Crystals that contain antimony: estimated Vickers hardness and formation energy

Here we compare estimated Vickers hardness and formation energy for 6 crystals that contain antimony. The values come from calculations with MACE-MPA-0, run in MACE.

```
crystal,estimated Vickers hardness (GPa),formation energy (eV/atom)
Al2GaB3Sb6 (P3m1),4.1,0.25
GaIn2B2Sb5 (Imm2),3.0,0.19
AlGaIn2Sb4 (Pmm2),3.1,-0.14
Al3Ga2InSb6 (Pm),3.6,-0.15
Al2In2SbP3 (Pm),4.2,-0.26
AlGaSbP (P222_1),5.0,-0.29
```

Formation energy spans from -0.29 eV/atom for AlGaSbP to 0.25 eV/atom for Al2GaB3Sb6. So Al2GaB3Sb6 has the highest formation energy and AlGaSbP the lowest formation energy. Estimated Vickers hardness and formation energy tend to move in opposite directions. Where the estimated Vickers hardness is higher, the formation energy is mostly lower. Al2GaB3Sb6 goes against this. Its estimated Vickers hardness is higher than that of AlGaIn2Sb4, 4.1 GPa against 3.1 GPa. Yet its formation energy is higher: 0.25 eV/atom against -0.14 eV/atom.